### Crystals that contain chromium: volume per atom and density

This section collects volume per atom and density for 9 crystals that contain chromium. The values are results of PBEsol calculations carried out with VASP. Unlike the other columns, the mean atomic mass is taken from the formula and not from the calculations.

<table>
<tr><th>crystal</th><th>structure</th><th>volume per atom (Å³)</th><th>mean atomic mass (u)</th><th>density (g/cm³)</th></tr>
<tr><td>Cr3Ag2TeSe6</td><td>P-62m</td><td>19.02</td><td>81.10</td><td>7.08</td></tr>
<tr><td>TaNbCr4</td><td>F-43m</td><td>13.45</td><td>80.31</td><td>9.92</td></tr>
<tr><td>TaCr2WP4</td><td>Amm2</td><td>13.44</td><td>74.08</td><td>9.15</td></tr>
<tr><td>Ta2NbCr3C6</td><td>Pmmm</td><td>9.99</td><td>56.91</td><td>9.46</td></tr>
<tr><td>TaCrAl10</td><td>P312</td><td>15.21</td><td>41.90</td><td>4.57</td></tr>
<tr><td>CrMo2SiN4</td><td>P-3m1</td><td>8.87</td><td>41.00</td><td>7.67</td></tr>
<tr><td>Cr2C</td><td>I4/mcm</td><td>8.72</td><td>38.67</td><td>7.36</td></tr>
<tr><td>Mg2CrMoN4</td><td>P-6m2</td><td>9.05</td><td>31.57</td><td>5.79</td></tr>
<tr><td>TiCrO3</td><td>R3c</td><td>9.71</td><td>29.57</td><td>5.06</td></tr>
</table>

When the crystals are compared pairwise, the one with the larger volume per atom mostly has the higher mean atomic mass too. An exception is found in TaCrAl10 and TaCr2WP4. The volume per atom is 15.21 Å³ for TaCrAl10 and 13.44 Å³ for TaCr2WP4, so TaCrAl10 has the larger volume per atom, while its mean atomic mass, 41.90 u, is lower than that of TaCr2WP4, 74.08 u. The volume per atom ranges from 8.72 Å³ for Cr2C to 19.02 Å³ for Cr3Ag2TeSe6.